**Calculated minimum direct gaps of crystals that contain oxygen**

In VASP, with mBJ, the minimum direct gaps were calculated for 13 crystals that contain oxygen, and the table reports the results. Structures used here come from an earlier relaxation with PBE. Unlike the other columns, the mean atomic mass comes from the formula rather than from the calculations.

| crystal | structure | mean atomic mass (u) | minimum direct gap (eV) |
|---|---|---|---|
| Cu2H2SO | Pm | 29.53 | 0.9 |
| TiAl2PbO6 | P4/mmm | 40.50 | 1.1 |
| CdSnO2 | Pm | 65.78 | 1.1 |
| TiSi2SnO8 | Pmmm | 29.23 | 2.4 |
| InGaZnO4 | R3m | 44.85 | 2.8 |
| CaTi2PbO6 | Amm2 | 43.90 | 3.2 |
| GaInO3 | C2/m | 46.51 | 3.3 |
| MgCdSn2O6 | R3 | 47.01 | 3.5 |
| MgTa2O6 | P4_2/mnm | 53.58 | 4.1 |
| ZnAgP2HO7 | P-1 | 29.02 | 4.4 |
| Hf3SiO8 | C2/m | 57.63 | 4.4 |
| Li2ZrO3 | C2/c | 25.52 | 4.9 |
| HfO2 | P2_1/c | 70.16 | 5.7 |

At 5.7 eV, the minimum direct gap of HfO2 is the largest in the set. That of Cu2H2SO, 0.9 eV, is the smallest. Between the mean atomic mass and the minimum direct gap, no clear relation can be seen in these results.